Calculated mean nearest-neighbour distance and density for crystals of space group P4/mmm

Below are the mean nearest-neighbour distance and density of 9 crystals of space group P4/mmm. The calculations used optB86b-vdW as implemented in VASP 6.6.1.

```json
[
  {"crystal": "TiCdSO2", "mean nearest-neighbour distance (Å)": 2.1856, "density (g/cm³)": 5.066},
  {"crystal": "TiCdSeO2", "mean nearest-neighbour distance (Å)": 2.2282, "density (g/cm³)": 5.717},
  {"crystal": "ZrNbN2", "mean nearest-neighbour distance (Å)": 2.2524, "density (g/cm³)": 7.704},
  {"crystal": "TiTaNbAl5", "mean nearest-neighbour distance (Å)": 2.7952, "density (g/cm³)": 5.849},
  {"crystal": "AgPt", "mean nearest-neighbour distance (Å)": 2.7718, "density (g/cm³)": 15.590},
  {"crystal": "ZnAl7", "mean nearest-neighbour distance (Å)": 2.8385, "density (g/cm³)": 3.242},
  {"crystal": "Zr2TeN", "mean nearest-neighbour distance (Å)": 2.6787, "density (g/cm³)": 6.995},
  {"crystal": "TiCdTeO2", "mean nearest-neighbour distance (Å)": 2.2818, "density (g/cm³)": 6.041},
  {"crystal": "Ba2GePbO6", "mean nearest-neighbour distance (Å)": 2.1702, "density (g/cm³)": 7.516}
]
```

- The mean nearest-neighbour distance does not follow the density in any clear way here.
- The mean nearest-neighbour distance is largest for ZnAl7, at 2.8385 Å, and smallest for Ba2GePbO6, at 2.1702 Å.
- Down the group, the mean nearest-neighbour distance rises without a break: TiCdSO2 2.1856 Å, TiCdSeO2 2.2282 Å, TiCdTeO2 2.2818 Å.

These results say nothing about whether each crystal can actually be made, and some are known only from calculations.